Calculated values of defect formation energy and outward shift of the neighbours across point defects in crystals that contain oxygen

The table that follows reports the defect formation energy and outward shift of the neighbours of 13 point defects in crystals that contain oxygen, each calculated with SevenNet-l3i5 in SevenNet.

| crystal | crystal structure | defect | defect formation energy (eV) | mean outward shift of neighbours (Å) |
|---|---|---|---|---|
| Si3GeO8 | C2/m | Si vacancy (site 1 of 2), cell of 35 atoms | 14.021 | 0.13 |
| SrCeO3 | P3m1 | Sr vacancy, cell of 44 atoms | 7.532 | 0.21 |
| La2CuO4 | Cmce | O vacancy (5-fold site), cell of 27 atoms | 3.954 | 0.11 |
| Ba2ZrHfO6 | P4/mmm | Hf-on-Ba antisite, cell of 30 atoms | 4.269 | -0.03 |
| CuScO2 | P6_3/mmc | Cu-on-Sc antisite, cell of 32 atoms | 7.755 | 0.00 |
| SiGeO4 | Pmmm | O vacancy (next to 1 Ge and 2 Si), cell of 35 atoms | 4.395 | -0.17 |
| Ba2In2O5 | Ima2 | In vacancy (4-fold site), cell of 35 atoms | 6.110 | 0.49 |
| PbO | – | Pb vacancy, sheet, cell of 35 atoms | 1.032 | 0.38 |
| NaLiNb2O6 | R3 | Na-on-Li antisite, cell of 40 atoms | 0.324 | 0.08 |
| BaSrHfTiO6 | F-43m | Hf vacancy, cell of 39 atoms | 15.316 | 0.10 |
| TiGeO4 | Cmmm | O vacancy (next to 2 Ge and 1 Ti), cell of 23 atoms | 4.029 | 0.07 |
| AlInO3 | R32 | Al vacancy, cell of 39 atoms | 10.951 | 0.23 |
| ScAlGa2O6 | Cm | O vacancy (next to 1 Ga), cell of 29 atoms | 4.777 | -0.55 |

The values of the outward shift of the neighbours span from -0.55 Å, found for the O vacancy in ScAlGa2O6, to 0.49 Å, found for the In vacancy in Ba2In2O5. Sorting the crystals by outward shift of the neighbours brings no visible order to their defect formation energy. Energies of the neutral defects are given relative to the pure elements, with which atoms are exchanged.